We have now calculated the outward shift of the neighbours and defect formation energy for 17 point defects in crystals that contain lead, using PBEsol in Quantum ESPRESSO 7.5, and the results are collected in the table.

| crystal | crystal structure | defect | mean outward shift of neighbours (Å) | defect formation energy (eV) |
|---|---|---|---|---|
| Pb3TeSe2 | P2/m | Te vacancy, cell of 23 atoms | -0.2 | 1.8 |
| Pb3O4 | P4_2/mbc | Pb vacancy (3-fold site), cell of 27 atoms | -0.1 | 2.1 |
| CaPb3 | Cu3Au type | Ca vacancy, cell of 31 atoms | -0.1 | 2.0 |
| Pb3SeS2 | P-3m1 | S vacancy, cell of 23 atoms | -0.1 | 2.1 |
| GePbC2 | P-4m2 | Pb vacancy, cell of 31 atoms | 0.0 | 4.2 |
| PbTe | rock salt | Te-on-Pb antisite, cell of 32 atoms | 0.0 | 0.8 |
| SnPbSeS | Pmm2 | Pb-on-Sn antisite, cell of 32 atoms | 0.0 | -0.2 |
| BaZr2PbO6 | I4mm | Zr vacancy, cell of 29 atoms | 0.1 | 16.8 |
| SnPbTeSe | R3m | Pb-on-Sn antisite, cell of 28 atoms | 0.1 | -0.2 |
| Pb2SeS | P3m1 | Se-on-S antisite, cell of 36 atoms | 0.1 | 0.0 |
| Au2Pb | I4_1/amd | Pb-on-Au antisite, −0.8% biaxial strain in the (001) plane, cell of 24 atoms | 0.1 | 0.1 |
| ZrTi2Pb3O9 | Cm | O vacancy (site 5 of 6), cell of 29 atoms | 0.1 | 5.0 |
| Pb5Se2S3 | R-3m | Pb vacancy (site 3 of 3), cell of 29 atoms | 0.1 | 2.2 |
| ZrHfPb2O6 | R3m | Pb vacancy (site 1 of 2), cell of 29 atoms | 0.2 | 5.0 |
| ZnPbO2 | P4/nmm | Pb-on-Zn antisite, cell of 32 atoms | 0.2 | 1.3 |
| Rh3Pb2Se2 | R-3m | Pb vacancy (6-fold site), cell of 27 atoms | 0.2 | 1.8 |
| SrGe2PbO6 | P4/mmm | Ge vacancy, cell of 29 atoms | 0.2 | 5.3 |

We see no clear relation between the outward shift of the neighbours and the defect formation energy in this table. The 3 crystals that contain zirconium have a mean defect formation energy of 8.9 eV, compared with 1.7 eV for the rest. For these defects, which are neutral, the energies assume atoms are exchanged with the pure elements.